## Transverse speed of sound and Poisson's ratio of crystals of space group C2/m that contain gallium

The values of transverse speed of sound and Poisson's ratio below were calculated, not measured. They cover 12 crystals of space group C2/m that contain gallium and were obtained with PET-OMat-S in UPET.

```
crystal	transverse speed of sound (km/s)	Poisson's ratio
Sc5GaN6	5.208	0.2310
ScAlGa6N8	4.562	0.2351
Sc4GaN5	5.112	0.2351
Li2ScGaO4	3.669	0.2790
Ga2Ni3Sn2	2.290	0.3012
VGaO4	3.449	0.3228
La4Ga2N5	2.359	0.3245
SrScGa8	1.907	0.3342
TaGaO4	3.057	0.3371
YGaInAs3	1.876	0.3426
ZnGa4Ni	1.923	0.3466
GaSbO4	3.011	0.3483
```

On the whole, the transverse speed of sound drops as the Poisson's ratio rises. GaSbO4 and SrScGa8 go against the tendency. The Poisson's ratio is higher for GaSbO4, at 0.3483 against 0.3342. Its transverse speed of sound is still higher, at 3.011 km/s against 1.907 km/s. Of all entries, GaSbO4 has the highest Poisson's ratio (0.3483). Sc5GaN6 has the lowest (0.2310).